Table of minimum direct gap, mean nearest-neighbour distance and elastic constant C33 for crystals of space group R3m

Calculations with PBEsol in GPAW 26.7.0 gave the minimum direct gap, mean nearest-neighbour distance and elastic constant C33 of 14 crystals of space group R3m, which the table reports.

| crystal | minimum direct gap (eV) | mean nearest-neighbour distance (Å) | C33 (GPa) |
|---|---|---|---|
| AlBAsN | 0.574 | 1.791 | 349.6 |
| AlInO3 | 2.413 | 1.942 | 323.9 |
| MgZnO2 | 1.608 | 1.970 | 220.8 |
| ZnSiCS | 1.932 | 2.034 | 313.9 |
| BaTiO3 | 2.572 | 2.066 | 253.1 |
| CdZnS2 | 1.260 | 2.370 | 124.2 |
| ScCdPS | 2.047 | 2.481 | 95.6 |
| Mg2TeS | 1.399 | 2.535 | 75.6 |
| CuAuI2 | 0.258 | 2.625 | 72.0 |
| Ba2HF3 | 4.102 | 2.670 | 86.7 |
| Na2Li2SeS | 2.595 | 2.687 | 47.9 |
| K4ZnAsP | 0.956 | 2.840 | 44.1 |
| GeSnTeSe | 0.230 | 2.852 | 56.4 |
| CsGeBr3 | 0.415 | 2.883 | 21.8 |

In most cases, a higher elastic constant C33 goes with a smaller mean nearest-neighbour distance. The tendency does not hold for ZnSiCS compared with MgZnO2. Although the elastic constant C33 of ZnSiCS is higher, at 313.9 GPa against 220.8 GPa, its mean nearest-neighbour distance of 2.034 Å is larger than the 1.970 Å of MgZnO2. In the table, the elastic constant C33 of AlBAsN (349.6 GPa) is the highest, and that of CsGeBr3 (21.8 GPa) the lowest. Averaged over the 3 crystals that contain oxygen, the elastic constant C33 is 265.9 GPa. For the remaining crystals it is 117.1 GPa.